The following table contains 8 films that contain carbon. For each, the work function and maximum atomic spin moment were computed with PBE in GPAW 26.7.0.

<table>
<tr><th>crystal</th><th>crystal structure</th><th>film</th><th>work function (eV)</th><th>max. spin moment of an atom (μB)</th></tr>
<tr><td>Fe3C2(110)</td><td>I4/mmm</td><td>8.0 Å</td><td>4.846</td><td>2.19</td></tr>
<tr><td>CrTeC(100)</td><td>Pmn2_1</td><td>6.8 Å</td><td>4.433</td><td>2.13</td></tr>
<tr><td>FeBC(10-10)</td><td>P6_3mc</td><td>9.4 Å</td><td>4.192</td><td>2.65</td></tr>
<tr><td>La2Ni2SiC3(010)</td><td>–</td><td>9 Å, Si at the surface</td><td>4.173</td><td>0.06</td></tr>
<tr><td>NbCr3C4(100)</td><td>C2/m</td><td>9.6 Å</td><td>3.970</td><td>1.44</td></tr>
<tr><td>Ta4V2C3(10-10)</td><td>–</td><td>8 Å, V at the surface</td><td>3.357</td><td>1.26</td></tr>
<tr><td>Ti2Nb4C3(10-10)</td><td>–</td><td>8 Å, Ti at the surface</td><td>3.120</td><td>0.34</td></tr>
<tr><td>TiNb3C2(10-10)</td><td>–</td><td>11 Å, Ti at the surface</td><td>3.076</td><td>0.39</td></tr>
</table>

In general, the maximum atomic spin moment is larger where the work function is larger, with some exceptions. One departure from the trend concerns La2Ni2SiC3(010) and Ta4V2C3(10-10). With a work function of 4.173 eV, La2Ni2SiC3(010) lies above Ta4V2C3(10-10) at 3.357 eV, but its maximum atomic spin moment, 0.06 μB, is smaller than that of Ta4V2C3(10-10), 1.26 μB. No crystal in the table exceeds the maximum atomic spin moment of FeBC(10-10), which is 2.65 μB, and none falls below that of La2Ni2SiC3(010), which is 0.06 μB.